This entry collects mean nearest-neighbour distance, longitudinal speed of sound and static permittivity for 13 crystals that contain lead. None of the values is measured: I calculated all of them in VASP 6.6.1 with PBE.

| crystal | structure | mean nearest-neighbour distance (Å) | longitudinal speed of sound (km/s) | static relative permittivity |
|---|---|---|---|---|
| TiSnPb2O6 | P4mm | 2.065 | 3.800 | 58 |
| NbInPb2O6 | Amm2 | 2.049 | 3.681 | 31 |
| LiPbBO4 | I-4 | 1.646 | 4.562 | 11 |
| ZrHfPb2O6 | Cm | 2.124 | 4.779 | 51 |
| Ba2TiPbO6 | Fm-3m | 2.203 | 5.726 | 63 |
| SnPbBi2O6 | R-3 | 2.199 | 3.544 | 55 |
| Ca3PbF8 | Pm-3m | 2.426 | 5.153 | 12 |
| CdPbF4 | P4/mmm | 2.444 | 3.865 | 16 |
| HfTiPb2O6 | P4mm | 2.053 | 4.254 | 107 |
| ZrSnPb2O6 | Cm | 2.128 | 4.866 | 61 |
| Ba4SnPbO8 | P2/m | 2.324 | 4.372 | 20 |
| SrTi2PbO6 | P4mm | 2.028 | 4.556 | 106 |
| Sr3PbF8 | Pm-3m | 2.547 | 4.559 | 11 |

Of the crystals listed, Ba2TiPbO6 has the highest longitudinal speed of sound, 5.726 km/s, and SnPbBi2O6 the lowest, 3.544 km/s. The longitudinal speed of sound does not follow the mean nearest-neighbour distance in any clear way here.